The table lists ionisation energy and mean nearest-neighbour distance for 11 films with (10-10) faces, calculated with r2SCAN in GPAW 26.7.0.

| crystal | crystal structure | film | ionisation energy (eV) | mean nearest-neighbour distance (Å) |
|---|---|---|---|---|
| SiO2(10-10) | R32 | 4.6 Å | 7.42 | 1.61 |
| HfGeO4(10-10) | P6_3mc | 5.2 Å | 5.90 | 1.77 |
| BeS(10-10) | wurtzite | 14.8 Å | 6.64 | 2.07 |
| InN(10-10) | wurtzite | 9.2 Å | 5.20 | 2.09 |
| AlP(10-10) | wurtzite | 6.7 Å | 6.00 | 2.30 |
| ZnSe(10-10) | wurtzite | 7.0 Å | 5.93 | 2.37 |
| AlAs(10-10) | wurtzite | 7.0 Å | 5.66 | 2.40 |
| MgS(10-10) | wurtzite | 13.9 Å | 6.56 | 2.40 |
| GaAs(10-10) | wurtzite | 13.7 Å | 5.14 | 2.43 |
| CdS(10-10) | NiAs type | 9.9 Å | 5.95 | 2.68 |
| MgTe(10-10) | wurtzite | 11.9 Å | 6.07 | 2.74 |

Mean nearest-neighbour distance and ionisation energy are not clearly related in these data. For MgS(10-10) and GaAs(10-10), mean nearest-neighbour distance is nearly equal (2.40 Å against 2.43 Å), while ionisation energy differs clearly (6.56 eV against 5.14 eV). The highest ionisation energy belongs to SiO2(10-10) (7.42 eV), the lowest to GaAs(10-10) (5.14 eV).